This table gives calculated values of the volume per atom, density of states near the Fermi level and lattice parameter c for 9 crystals of the CdI2 type, with every calculation done in the unnamed code at the r2SCAN+SOC level.

```
crystal  volume per atom (Å³)  DOS within 0.2 eV of the Fermi level (states/eV per atom)   c (Å)
Ti2N                    12.34                                                      0.963  4.7793
Zr2N                    16.42                                                      0.901  5.2576
Ti2C                    13.28                                                      0.702  4.9159
Hf2N                    15.46                                                      0.676  5.1547
Hf2C                    16.41                                                      0.630  5.2957
Zr2C                    17.46                                                      0.605  5.4521
W2C                     12.47                                                      0.463  4.6523
Zr2S                    20.33                                                      0.354  5.6562
Ta2C                    13.78                                                      0.201  4.9417
```

Of all the crystals in the table, Zr2S has the largest volume per atom at 20.33 Å³, while Ti2N has the smallest volume per atom at 12.34 Å³. In most cases, the crystals with a larger volume per atom are also the ones whose lattice parameter c is larger, so the two properties tend to rise together. Zr2N does not follow this trend, however: its volume per atom is larger than that of Hf2C (16.42 Å³ against 16.41 Å³), yet its lattice parameter c, 5.2576 Å, is smaller than the 5.2957 Å of Hf2C.